### Worked example: the volume per atom and density of crystals of space group P-43m that contain phosphorus

The following table gives calculated values for the volume per atom and density of 10 crystals of space group P-43m that contain phosphorus. The calculations were carried out in SevenNet 0.13.0 with SevenNet-0. The mean atomic mass is included for comparison. It is fixed by the formula and is not a computed result.

```
crystal,volume per atom (Å³),mean atomic mass (u),density (g/cm³)
Ga4PN3,14.10,44,5.18
Ga3BP4,18.11,43,3.94
Cd3Cu3P4,19.00,65,5.70
Na4Zn4AsP3,20.03,43,3.60
Al3GaP4,20.88,34,2.73
Cd3Sb2P4,26.97,78,4.82
In4AsP3,26.99,78,4.82
Al4Sb3P,27.38,63,3.82
Ga4Sb3P,27.42,84,5.11
In4As3P,28.66,89,5.18
```

Of the crystals in the table, In4As3P has the largest volume per atom, 28.66 Å³, and Ga4PN3 has the smallest, 14.10 Å³. In most cases, a crystal whose mean atomic mass is higher also has a volume per atom that is larger. The tendency does not hold for every pair. Compare Ga4PN3 and Al3GaP4: Ga4PN3 has the higher mean atomic mass (44 u against 34 u), while its volume per atom is smaller (14.10 Å³ against 20.88 Å³). Of the crystals in the table, 3 contain antimony. Their mean volume per atom is 27.26 Å³, whereas the remaining crystals have a mean of 21.11 Å³.